## Computed Poisson's ratio, mean nearest-neighbour distance and shear modulus of crystals of space group Cmcm

Here we look at 15 crystals of space group Cmcm. For each one the table gives Poisson's ratio, mean nearest-neighbour distance and shear modulus, calculated with PET-OMAD-S using UPET 0.3.1.

\begin{tabular}{lrrr}
\hline
crystal & Poisson's ratio & mean nearest-neighbour distance (Å) & shear modulus (GPa) \\
\hline
MoO3 & 0.3084 & 1.7753 & 48 \\
BaSn & 0.3049 & 3.2698 & 12 \\
ScZrBC2 & 0.2763 & 1.7877 & 87 \\
RbAg2I3 & 0.2702 & 2.9666 & 6 \\
TiNb2N3 & 0.2666 & 2.1545 & 155 \\
HfSi & 0.2640 & 2.5536 & 80 \\
Ga2Tl2Te3Se & 0.2587 & 2.7478 & 15 \\
SrPb & 0.2549 & 3.2692 & 16 \\
TiSi & 0.2481 & 2.4573 & 87 \\
ZrSi & 0.2305 & 2.5876 & 88 \\
HfSi2 & 0.2220 & 2.5547 & 90 \\
AlMoB & 0.2141 & 2.1490 & 141 \\
CaGe & 0.2047 & 2.8236 & 35 \\
ZrSi2 & 0.2028 & 2.5670 & 94 \\
CaSi & 0.1966 & 2.7407 & 41 \\
\hline
\end{tabular}

On the whole, a higher shear modulus goes with a smaller mean nearest-neighbour distance in this table. A few crystals may not follow this. Not every pair fits. Compare ZrSi2 (shear modulus 94 GPa, mean nearest-neighbour distance 2.5670 Å) with MoO3 (shear modulus 48 GPa, mean nearest-neighbour distance 1.7753 Å). The shear modulus is higher for ZrSi2, and yet the mean nearest-neighbour distance is larger. The same kind of exception appears for ZrSi and HfSi. Although ZrSi has the higher shear modulus of the two (88 GPa against 80 GPa), its mean nearest-neighbour distance of 2.5876 Å is larger than that of HfSi, which is 2.5536 Å. Consider the series TiSi 87 GPa, ZrSi 88 GPa, HfSi 80 GPa. Only one element changes, moving down a group, but the shear modulus neither rises nor falls all the way. ScZrBC2 and ZrSi have nearly the same shear modulus, 87 GPa and 88 GPa. Their values of mean nearest-neighbour distance, however, differ clearly: 1.7877 Å against 2.5876 Å.